**Density and volume per atom: results for crystals of space group Immm**

For 14 crystals of space group Immm, we calculated density and volume per atom with PBE in VASP. The results are in the table. Mean atomic masses come from the formulas, not from the calculations.

```
crystal   density (g/cm³)  mean atomic mass (u)  volume per atom (Å³)
Si5Ge                3.73                    36                 15.79
ScGa2N3              6.00                    38                 10.44
K                    0.88                    39                 73.72
KBr                  2.61                    60                 37.90
MgReP3               6.24                    61                 16.14
Zn                   7.10                    65                 15.30
Zr3S2                6.04                    68                 18.58
Be2Tl                7.40                    74                 16.64
Hf3H4               11.66                    77                 10.98
Rh                  12.16                   103                 14.05
Lu2AlSb2             8.28                   124                 24.90
SnTe3                5.63                   125                 36.95
LiHf4Br2             8.66                   126                 24.12
Pt2Mo               17.50                   162                 15.38
```

Where the mean atomic mass is higher, the density is usually higher too. Compare SnTe3 and Zn. SnTe3 has a higher mean atomic mass (125 u, against 65 u for Zn), but a lower density (5.63 g/cm³, against 7.10 g/cm³). Although its atoms are heavier, SnTe3 is less dense than Zn. Its volume per atom is 36.95 Å³, against 15.30 Å³ for Zn. Since density is mass per atom over volume per atom, this explains it. Across the table, the density ranges from 0.88 g/cm³ for K to 17.50 g/cm³ for Pt2Mo.